Calculations with HSE06 in VASP 6.6.1 gave the ionisation energy and minimum direct gap of 8 films with (11-20) faces, which are listed in the table. The structures used here had first been relaxed with r2SCAN.

| crystal | crystal structure | film | ionisation energy (eV) | minimum direct gap (eV) |
|---|---|---|---|---|
| SrAlSnH(11-20) | P3m1 | 8.9 Å | 4.10 | 0.943 |
| Si(11-20) | R-3 | 11.7 Å, H-capped | 4.83 | 1.155 |
| PbTe(11-20) | NiAs type | 13.5 Å | 4.71 | 1.161 |
| CdHg2Te2Se(11-20) | P3m1 | 9.2 Å | 5.62 | 1.539 |
| ZnHgSe2(11-20) | R3m | 10.4 Å | 6.02 | 1.709 |
| AlGa2Sb2As(11-20) | P3m1 | 4.2 Å | 5.51 | 2.178 |
| AlIn2P2N(11-20) | P3m1 | 3.8 Å | 6.15 | 2.840 |
| Be4CdSe2S3(11-20) | R3m | 5.4 Å | 6.81 | 3.458 |

At the two ends of the range of ionisation energy stood Be4CdSe2S3(11-20) with 6.81 eV and SrAlSnH(11-20) with 4.10 eV. A higher ionisation energy tended to go with a larger minimum direct gap in this table. Not every pair followed it. Si(11-20) had a higher ionisation energy than PbTe(11-20) (4.83 eV against 4.71 eV), but a minimum direct gap of 1.155 eV, which was smaller than the 1.161 eV of PbTe(11-20). The 3 crystals that contain selenium averaged 6.15 eV in ionisation energy, while all other crystals averaged 5.06 eV.